# Aluminium interstitials in crystals that contain arsenic: maximum shift of a host atom and defect formation energy

Using SevenNet 0.13.0 with SevenNet-0, we calculated the maximum shift of a host atom and defect formation energy for 6 aluminium interstitials in crystals that contain arsenic. The table shows what came out.

| crystal | crystal structure | defect | max. shift of a host atom (Å) | defect formation energy (eV) |
|---|---|---|---|---|
| Al7GaAs8 | C2/m | Al interstitial, cell of 33 atoms | 0.60 | 1.11 |
| Al3Ga2Sb4As | R3m | Al interstitial, cell of 31 atoms | 2.66 | 1.16 |
| AlIn4Sb3As2 | R3m | Al interstitial, cell of 31 atoms | 1.24 | 1.37 |
| Al10Sb5As4P | P1 | Al interstitial, cell of 41 atoms | 0.14 | 1.47 |
| Al3As2P | I-4m2 | Al interstitial, cell of 31 atoms | 0.09 | 1.81 |
| Al3AsP2 | C222 | Al interstitial, cell of 25 atoms | 0.28 | 1.97 |

The largest maximum shift of a host atom belongs to the Al interstitial in Al3Ga2Sb4As (2.66 Å). The smallest maximum shift of a host atom belongs to the Al interstitial in Al3As2P (0.09 Å). The maximum shift of a host atom and the defect formation energy mostly move in opposite directions here. The tendency does not hold everywhere. Compare the Al interstitial in Al3Ga2Sb4As and the Al interstitial in Al7GaAs8: the maximum shift of a host atom is 2.66 Å for the Al interstitial in Al3Ga2Sb4As and 0.60 Å for the Al interstitial in Al7GaAs8, while the defect formation energy is 1.16 eV for the Al interstitial in Al3Ga2Sb4As and 1.11 eV for the Al interstitial in Al7GaAs8, so the defect formation energy of the Al interstitial in Al3Ga2Sb4As is higher. Among the crystals that contain phosphorus, 3 in all, the mean maximum shift of a host atom is 0.17 Å, while the remaining crystals average 1.50 Å.